The density of states near the Fermi level and density shown here for 10 crystals of space group P2_1/m come from PBE calculations run in VASP 6.6.1.

\begin{tabular}{lrr}
\hline
crystal & DOS within 0.2 eV of the Fermi level (states/eV per atom) & density (g/cm³) \\
\hline
Al2NiPd & 0.329 & 6.67 \\
WMo & 0.538 & 14.53 \\
CoPtB2 & 0.506 & 12.09 \\
CoPtSiGe & 0.226 & 10.34 \\
ZnAl2Ni & 0.319 & 5.15 \\
CoPdB2 & 0.486 & 8.38 \\
CoNiB2 & 0.505 & 7.29 \\
NiIrSiGe & 0.296 & 10.19 \\
TaNb & 1.395 & 12.50 \\
TiVSi2 & 0.685 & 4.58 \\
\hline
\end{tabular}

Across the table, knowing the density of states near the Fermi level of a crystal says little about its density. Of all entries, TaNb has the highest density of states near the Fermi level, at 1.395 states/eV per atom, and CoPtSiGe the lowest, at 0.226 states/eV per atom. The series CoNiB2 0.505 states/eV per atom, CoPdB2 0.486 states/eV per atom, CoPtB2 0.506 states/eV per atom changes one element down a group, yet the density of states near the Fermi level does not move steadily either way.